Computed lattice parameters a of crystals of space group P4_2/mnm

I calculated lattice parameters a for 11 crystals of space group P4_2/mnm with PBEsol, using the unnamed plane-wave code. The results are collected in the table below. Unlike the other values, the mean atomic mass follows from the formula alone.

| crystal | a (Å) | mean atomic mass (u) |
|---|---|---|
| BAs | 5.837 | 43 |
| WTe2 | 6.596 | 146 |
| Ga3Co | 6.168 | 67 |
| CaCl2 | 6.347 | 37 |
| MgO | 5.510 | 20 |
| AlN | 5.294 | 20 |
| GaN | 5.470 | 42 |
| ZnS | 6.518 | 49 |
| BP | 5.532 | 21 |
| In3Co | 6.766 | 101 |
| NbO2 | 4.924 | 42 |

The largest lattice parameter a in the table belongs to In3Co (6.766 Å), the smallest to NbO2 (4.924 Å). The lattice parameter a and the mean atomic mass tend to rise together: a larger lattice parameter a usually comes with a higher mean atomic mass. This does not hold for MgO and NbO2. Although MgO has the larger lattice parameter a (5.510 Å against 4.924 Å), its mean atomic mass of 20 u is lower than that of NbO2, 42 u.